## Calculated work function and density of states near the Fermi level of single layers that contain sulfur

For 9 single layers that contain sulfur, the work function and density of states near the Fermi level were calculated with PBEsol using VASP 6.6.1, and the results are collected below.

```
crystal      work function (eV)  DOS within 0.2 eV of the Fermi level (states/eV per atom)
TaVSe2S2                    5.1                                                       0.53
NbPtSe2S2                   5.0                                                       0.51
HfSn2Te4SeS                 5.2                                                       0.23
ZrReS4                      5.9                                                       0.29
Nb3SnS8                     5.4                                                       0.49
TaNbSe2S2                   5.0                                                       0.51
ReMoS4                      4.5                                                       0.50
TaW2Se3S3                   5.4                                                       0.39
TiTaS4                      6.0                                                       0.66
```

The table shows no clear relation between density of states near the Fermi level and work function. The density of states near the Fermi level is highest for TiTaS4, at 0.66 states/eV per atom, and lowest for HfSn2Te4SeS, at 0.23 states/eV per atom. For the 4 crystals that contain tantalum, the mean density of states near the Fermi level comes to 0.52 states/eV per atom. The other crystals average 0.40 states/eV per atom.